Calculated shear modulus and density of states near the Fermi level, crystals that contain arsenic

Runs in the unnamed plane-wave code with PBEsol gave the shear modulus and density of states near the Fermi level of the 7 crystals that contain arsenic listed in the table. Mean atomic masses were taken from the formulas, not from the calculations.

```
crystal	structure	mean atomic mass (u)	shear modulus (GPa)	DOS within 0.2 eV of the Fermi level (states/eV per atom)
TaAs	rock salt	127.9	47.28	0.754
TiVAs	P4/nmm	57.9	75.80	0.646
PtAs	NiAs type	135.0	26.56	0.475
In3AsN2	I-4m2	74.6	26.99	0.180
Ga3AsN2	I-4m2	52.0	57.16	0.104
Al3AsN2	I-4m2	30.6	50.27	0.103
In2BAsP2	Cm	62.9	41.95	0.037
```

The highest shear modulus in the table was found for TiVAs, at 75.80 GPa. The lowest shear modulus was that of PtAs, at 26.56 GPa. A higher mean atomic mass tended to go with a lower shear modulus in this table.

One case ran the other way: TiVAs, with the higher mean atomic mass (57.9 u against 30.6 u for Al3AsN2), had a shear modulus of 75.80 GPa, higher than the 50.27 GPa of Al3AsN2. Series: Al3AsN2 50.27 GPa, Ga3AsN2 57.16 GPa, In3AsN2 26.99 GPa. Down the group, the shear modulus neither rose nor fell all the way.